Values of density and mean nearest-neighbour distance in crystals of space group P-3m1

For 10 crystals of space group P-3m1 I have put together the density and mean nearest-neighbour distance below. None of these numbers are measured. They come from PET-OMat-S calculations run in UPET 0.3.1.

\begin{tabular}{lrr}
\hline
crystal & density (g/cm³) & mean nearest-neighbour distance (Å) \\
\hline
Li2MnN2 & 3.801 & 1.96 \\
TaRu3N4 & 10.256 & 2.09 \\
HfTi2N3 & 8.448 & 2.17 \\
LaAl2N3 & 5.711 & 2.19 \\
Zr2TiN3 & 6.664 & 2.23 \\
SrMg2N2 & 3.705 & 2.30 \\
CuAu2Pd3Sn6 & 9.634 & 2.74 \\
PdPtSn2 & 10.760 & 2.77 \\
Y2PTe2S & 5.556 & 2.81 \\
Cs3Sb2I9 & 4.265 & 3.27 \\
\hline
\end{tabular}

The mean nearest-neighbour distance does not follow the density in any obvious way in this set. PdPtSn2 has the highest density in the table, at 10.760 g/cm³. The lowest density belongs to SrMg2N2, at 3.705 g/cm³.